The table below lists the density and mean nearest-neighbour distance of 13 crystals that contain nitrogen, calculated with HISS in the unnamed code. The mean atomic mass is not a product of the calculations. It is fixed by the chemical formula.

```json
[
  {"crystal": "Zr3C2N (I4/mmm)", "density (g/cm³)": 6.895, "mean nearest-neighbour distance (Å)": 2.309, "mean atomic mass (u)": 51.95},
  {"crystal": "ZrHf2N (Cmmm)", "density (g/cm³)": 10.866, "mean nearest-neighbour distance (Å)": 2.229, "mean atomic mass (u)": 115.55},
  {"crystal": "Sc2Al2InN5 (C2/m)", "density (g/cm³)": 5.329, "mean nearest-neighbour distance (Å)": 2.083, "mean atomic mass (u)": 32.87},
  {"crystal": "TaNbN2 (Pbcm)", "density (g/cm³)": 12.059, "mean nearest-neighbour distance (Å)": 2.181, "mean atomic mass (u)": 75.47},
  {"crystal": "Ga2PN (P4/mmm)", "density (g/cm³)": 5.912, "mean nearest-neighbour distance (Å)": 2.345, "mean atomic mass (u)": 46.11},
  {"crystal": "Y2C3N6 (C2/m)", "density (g/cm³)": 3.567, "mean nearest-neighbour distance (Å)": 1.413, "mean atomic mass (u)": 27.08},
  {"crystal": "TiV2N (P4/nmm)", "density (g/cm³)": 6.005, "mean nearest-neighbour distance (Å)": 2.081, "mean atomic mass (u)": 40.94},
  {"crystal": "La2TaN3O (Immm)", "density (g/cm³)": 8.378, "mean nearest-neighbour distance (Å)": 2.137, "mean atomic mass (u)": 73.83},
  {"crystal": "Zr2HfAlN (Cmcm)", "density (g/cm³)": 7.831, "mean nearest-neighbour distance (Å)": 2.374, "mean atomic mass (u)": 80.39},
  {"crystal": "Nb5C2N3 (P-6m2)", "density (g/cm³)": 8.140, "mean nearest-neighbour distance (Å)": 2.213, "mean atomic mass (u)": 53.06},
  {"crystal": "GaN (wurtzite)", "density (g/cm³)": 6.242, "mean nearest-neighbour distance (Å)": 1.932, "mean atomic mass (u)": 41.87},
  {"crystal": "Hf3AlN (Cmcm)", "density (g/cm³)": 11.553, "mean nearest-neighbour distance (Å)": 2.359, "mean atomic mass (u)": 115.29},
  {"crystal": "ZrHfTiAlN (Amm2)", "density (g/cm³)": 7.546, "mean nearest-neighbour distance (Å)": 2.291, "mean atomic mass (u)": 71.71}
]
```

Of the crystals in the table, Zr2HfAlN has the largest mean nearest-neighbour distance (2.374 Å) and Y2C3N6 the smallest (1.413 Å). A larger mean nearest-neighbour distance generally goes together with a higher mean atomic mass in this table.

The tendency does not hold for Ga2PN and TaNbN2. Although the mean nearest-neighbour distance of Ga2PN is larger (2.345 Å, compared with 2.181 Å), its mean atomic mass of 46.11 u is lower than the 75.47 u of TaNbN2. For ZrHf2N and Nb5C2N3 the mean nearest-neighbour distance is 2.229 Å and 2.213 Å, nearly equal, whereas the mean atomic mass is clearly different, 115.55 u and 53.06 u.